For 7 point defects in crystals that contain oxygen, the maximum atomic spin moment and maximum gap near the Fermi level were calculated with AM05, using VASP. The results are given in the table below. The structures used here come from an earlier relaxation with r2SCAN.

```
crystal    crystal structure                      defect  max. spin moment of an atom (μB)  max. gap near the Fermi level (eV)
YTaO4                   P2/c  Sn-doped, cell of 24 atoms                              0.21                               4.083
ZrO2                  P2_1/c                      25% Lu                              0.23                               3.605
BaZr2SnO6               Pmm2  Au-doped, cell of 40 atoms                              0.24                               2.035
Ga2O3                   R-3c                     16.7% N                              0.52                               1.585
PbTiO3                  P4mm  Ir-doped, cell of 40 atoms                              0.69                               1.391
Al2GaInO6                 R3  Mo-doped, cell of 40 atoms                              2.40                               2.677
MnAl2O4               spinel  Fe-doped, cell of 56 atoms                              4.33                               1.460
```

In most cases, a larger maximum atomic spin moment goes together with a smaller maximum gap near the Fermi level. One exception: Mo-doped Al2GaInO6 has a larger maximum atomic spin moment than Ga2O3 with 16.7% N (2.40 μB against 0.52 μB), while the maximum gap near the Fermi level of Mo-doped Al2GaInO6 is larger (2.677 eV against 1.585 eV).